**Minimum direct gap, electron affinity and ionisation energy across films that contain oxygen**

The minimum direct gap, electron affinity and ionisation energy in this table came from HSE06@PBE calculations run in GPAW 26.7.0, one for each of the 10 films that contain oxygen. We did not relax the structures in these runs. That had been done beforehand with PBEsol.

```
crystal,crystal structure,film,minimum direct gap (eV),electron affinity (eV),ionisation energy (eV)
BaSrSnO4(001),–,"13 Å, Sr at the surface",4.2,1.7,5.81
PbSO3(010),P2_1/m,8.0 Å,3.8,3.1,6.81
MgZnCdO3(010),Cm,10.0 Å,2.9,4.2,7.09
MgZn3O4(010),Cm,8.1 Å,3.5,3.9,7.33
Ga2O3(0001),R-3c,4.5 Å,4.1,3.3,7.45
AlGaIn2O6(11-20),R-3,5.3 Å,3.1,4.5,7.63
YAlO3(11-20),R-3c,7.9 Å,5.7,2.1,7.74
ZrGeO4(100),C2/m,16.9 Å,5.5,2.8,8.07
NbGaO4(001),C2/m,12.6 Å,5.6,2.7,8.10
BaTaSbO6(11-20),P312,8.1 Å,4.2,4.4,8.54
```

There was a rough trend the other way round: a larger electron affinity tended to come with a smaller minimum direct gap. Take BaTaSbO6(11-20) and PbSO3(010). BaTaSbO6(11-20) had a larger electron affinity (4.4 eV vs. 3.1 eV) but a larger minimum direct gap (4.2 eV vs. 3.8 eV), which went against the trend.